We calculated the maximum gap near the Fermi level and defect formation energy of 17 point defects in crystals that contain oxygen with PBE in the unnamed plane-wave code. The table gives the values.

| crystal | crystal structure | defect | max. gap near the Fermi level (eV) | defect formation energy (eV) |
|---|---|---|---|---|
| Mg3Zn5O8 | Cm | Mg-on-Zn antisite (site 2 of 4), cell of 32 atoms | 1.692 | −2.40 |
| MgZn2O3 | Cmc2_1 | Zn vacancy (site 1 of 2), cell of 23 atoms | 1.679 | 5.64 |
| InHO2 | Pmn2_1 | H vacancy, cell of 31 atoms | 0.972 | 2.79 |
| ZrTiPb2O6 | P4mm | O vacancy (next to 1 Zr), cell of 29 atoms | 1.245 | 4.84 |
| MgZn3Cd2O6 | C2 | Cd interstitial, cell of 37 atoms | 0.287 | 2.54 |
| CaO | I4/mmm | O vacancy, +3% biaxial strain in the (001) plane, cell of 31 atoms | 2.461 | 6.49 |
| ZnRh2O4 | spinel | Rh-on-Zn antisite, cell of 56 atoms | 0.472 | 3.27 |
| MgZn3O4 | Cm | O vacancy (site 4 of 8), cell of 31 atoms | 1.235 | 4.23 |
| Zn2Al3InO8 | Cm | Al vacancy (site 2 of 3), cell of 27 atoms | 2.233 | 10.82 |
| MgGa2O4 | Imma | O vacancy (next to 3 Ga and 1 Mg), cell of 27 atoms | 1.377 | 4.70 |
| Hf2SiSnO8 | I-4m2 | Si vacancy, cell of 47 atoms | 2.093 | 13.62 |
| SiO2 | P3_221 | O vacancy, cell of 26 atoms | 5.458 | 5.29 |
| ZrTi2Pb3O9 | P4mm | O vacancy (site 6 of 6), cell of 29 atoms | 1.206 | 4.99 |
| Zn2In2CdO6 | R3m | Zn-on-In antisite (5-fold site), cell of 44 atoms | 0.390 | 1.12 |
| MgZn4O5 | R3m | O vacancy (site 4 of 5), cell of 29 atoms | 1.187 | 3.70 |
| YAlO3 | R32 | Al vacancy, cell of 39 atoms | 3.987 | 8.86 |
| SnSiO4 | P-42_1m | Si vacancy, cell of 23 atoms | 1.966 | 12.99 |

Crystals with a larger maximum gap near the Fermi level mostly had a higher defect formation energy as well. Comparing the Mg-on-Zn antisite in Mg3Zn5O8 with the O vacancy in ZrTi2Pb3O9 went against the tendency: the maximum gap near the Fermi level of the Mg-on-Zn antisite in Mg3Zn5O8 was larger (1.692 eV against 1.206 eV), yet its defect formation energy was lower (−2.40 eV against 4.99 eV). For the Mg-on-Zn antisite in Mg3Zn5O8 and the Zn vacancy in MgZn2O3, the maximum gap near the Fermi level was almost the same (1.692 eV and 1.679 eV), while the defect formation energy was clearly different (−2.40 eV and 5.64 eV).